### Results for crystals of space group P3_221: density, longitudinal speed of sound and elastic constant C33

For 6 crystals of space group P3_221, the density, longitudinal speed of sound and elastic constant C33 were calculated with PBE, using VASP. The results are given in the table below.

```
crystal  density (g/cm³)  longitudinal speed of sound (km/s)  C33 (GPa)
SiO2               2.476                               5.948         88
GeO2               4.031                               4.196         94
Se                 4.425                               2.017         71
SnO2               4.547                               2.317         44
Te                 6.045                               2.585         63
HgTe               8.075                               1.601         31
```

The density and the elastic constant C33 mostly move in opposite directions. A crystal with a higher density usually has a lower elastic constant C33. One exception: GeO2 has a higher density than SiO2 (4.031 g/cm³ against 2.476 g/cm³), while the elastic constant C33 of GeO2 is higher (94 GPa against 88 GPa).

For SiO2 2.476 g/cm³, GeO2 4.031 g/cm³, SnO2 4.547 g/cm³, where a single element moves down its group, the density goes up at each step. Averaged over the 3 crystals that contain oxygen, the density is 3.685 g/cm³, compared with 6.182 g/cm³ for the rest.